# Computed formation energy, volume per atom and density, crystals of space group I4/mmm

Calculated formation energy, volume per atom and density for 9 crystals of space group I4/mmm are tabulated here. Method: PBEsol, program: VASP 6.6.1. The atomic mass column is taken from the formula and was not calculated.

```
crystal,formation energy (eV/atom),volume per atom (Å³),density (g/cm³),mean atomic mass (u)
Ba3Y2O6,-3.05,18.4,5.6,62.3
Nd2CuO4,-2.71,12.7,7.7,59.4
Au3IBr2,0.08,23.4,10.4,146.3
Zr2Ag,-0.12,20.6,7.8,96.8
ZrCd2,-0.15,20.5,8.5,105.3
Ti2Nb2CN3,-1.40,10.1,6.9,41.9
CsV2P2,-0.53,22.2,4.4,59.3
CdPb2,0.03,27.3,10.7,175.6
KFe2P2,-0.57,17.4,4.1,42.5
```

CdPb2 has the largest volume per atom (27.3 Å³), Ti2Nb2CN3 the smallest (10.1 Å³). The volume per atom and the formation energy tend to rise together, with some exceptions. The comparison between Ba3Y2O6 and Ti2Nb2CN3 breaks the pattern. The volume per atom is 18.4 Å³ for Ba3Y2O6 and 10.1 Å³ for Ti2Nb2CN3, but the formation energy of Ba3Y2O6, -3.05 eV/atom, is lower than the -1.40 eV/atom found for Ti2Nb2CN3.